Mean nearest-neighbour distance, minimum direct gap, ionisation energy and surface energy in a set of films with (0001) faces

We calculated the mean nearest-neighbour distance, minimum direct gap, ionisation energy and surface energy of 16 films with (0001) faces with PBE in VASP, and the table collects the results.

```
crystal,crystal structure,film,mean nearest-neighbour distance (Å),minimum direct gap (eV),ionisation energy (eV),surface energy (J/m²)
Na3P(0001),P6_3/mmc,4.4 Å,2.891,0.45,2.59,0.33
Na3Sb(0001),P6_3/mmc,9.5 Å,3.113,0.56,2.87,0.26
Y2O3(0001),R-3c,7.6 Å,2.164,2.82,3.97,1.34
SrCd2P2(0001),P-3m1,22.0 Å,2.737,0.70,4.19,0.42
Tl6TeO6(0001),R-3,11.2 Å,2.165,1.74,4.30,0.10
InCu3O2(0001),R-3m,6.5 Å,1.939,0.94,4.67,0.06
MgSiO3(0001),R-3,13.7 Å,1.825,4.19,5.11,0.98
AlN(0001),P6_3/mmc,12.6 Å,1.913,3.36,5.27,0.78
MgO(0001),P6_3/mmc,6.3 Å,2.031,3.55,5.55,0.79
In2O3(0001),R-3c,4.9 Å,2.053,1.14,5.62,1.07
MgSnO3(0001),R-3,9.5 Å,2.009,2.99,6.10,0.86
Ga2O3(0001),R-3c,4.5 Å,1.845,2.25,6.18,0.97
TiZnO3(0001),R-3,9.4 Å,1.901,3.21,6.36,0.48
Lu2O3(0001),P-3m1,5.8 Å,2.229,3.89,6.62,0.75
LiTaO3(0001),R-3,19.3 Å,1.964,4.43,6.72,0.20
SiO2(0001),P3_121,11.0 Å,1.603,3.68,8.36,2.22
```

- Comparing any two crystals, the one with the larger minimum direct gap usually has the higher ionisation energy too.
- The tendency does not hold for MgSiO3(0001) and Ga2O3(0001). Although MgSiO3(0001) has the larger minimum direct gap, 4.19 eV compared with 2.25 eV, its ionisation energy of 5.11 eV is lower than the 6.18 eV of Ga2O3(0001).
- Y2O3(0001) and InCu3O2(0001) form a further exception: Y2O3(0001) has the larger minimum direct gap (2.82 eV against 0.94 eV), yet its ionisation energy of 3.97 eV is lower than the 4.67 eV of InCu3O2(0001).